This memo reports the surface energy and work function of 13 films with (11-20) faces. All values were calculated with PBEsol using VASP 6.6.1.

```
crystal	crystal structure	film	surface energy (J/m²)	work function (eV)
YAl2Ge2(11-20)	P-3m1	8.5 Å	1.11	4.0
TaAs(11-20)	WC type	10.1 Å	2.28	4.3
TiNbC(11-20)	P3m1	4.6 Å	2.98	3.5
LiMg7(11-20)	P-6m2	6.3 Å	0.79	3.3
PtBi(11-20)	NiAs type	6.5 Å	0.83	4.6
Mn2Co2SiGe(11-20)	P-6m2	6.0 Å	2.19	4.8
AgAu2(11-20)	P-3m1	5.8 Å	1.22	4.8
Ta2Nb2C3(11-20)	R3m	6.2 Å	3.59	3.9
ZrTi2WC4(11-20)	R-3m	7.8 Å	3.35	3.9
TiW2(11-20)	CdI2 type	11.1 Å	2.92	4.7
Sc2In(11-20)	P6_3/mmc	5.0 Å	1.23	3.6
LaCu2(11-20)	P6/mmm	10.7 Å	1.31	3.5
Al3Cu4(11-20)	R-3m	6.7 Å	1.34	4.3
```

No clear relation between work function and surface energy is apparent in this table.